### The maximum atomic spin moment and gap between filled and empty levels of point defects in crystals that contain oxygen

The table lists 11 point defects in crystals that contain oxygen with their maximum atomic spin moment and gap between filled and empty levels. All values were calculated with HSE06 in the unnamed code. The crystal structures were relaxed beforehand with another method, r2SCAN.

| crystal | crystal structure | defect | max. spin moment of an atom (μB) | gap between filled and empty levels (eV) |
|---|---|---|---|---|
| Ni2SiO4 | spinel | Cr-doped, cell of 28 atoms | 1.8 | 2.8 |
| Sr2NiTeO6 | I4/m | K-doped, cell of 50 atoms | 1.7 | 0.0 |
| LaAlO3 | R-3c | 25% Ni | 1.2 | 0.0 |
| CrPb2O5 | C2/m | O vacancy (site 3 of 4), cell of 31 atoms | 0.8 | 2.1 |
| ThHf2O6 | P-31m | 16.7% N | 0.7 | 2.6 |
| Sr2ZnMoO6 | I4/m | O vacancy (6-fold site), cell of 29 atoms | 0.5 | 0.5 |
| Mg2ZnO3 | P2/m | Au-doped, cell of 48 atoms | 0.5 | 1.6 |
| SrBiClO2 | Cmcm | 25% Se | 0.5 | 1.2 |
| LaNbO4 | I4_1/a | Ge-doped, cell of 48 atoms | 0.2 | 0.3 |
| ZnGeO3 | Pnma | In-doped, cell of 40 atoms | 0.2 | 0.0 |
| MgSc2GeO6 | P2_1/c | F-doped, cell of 40 atoms | 0.1 | 1.6 |

The gap between filled and empty levels does not follow the maximum atomic spin moment in any clear way here.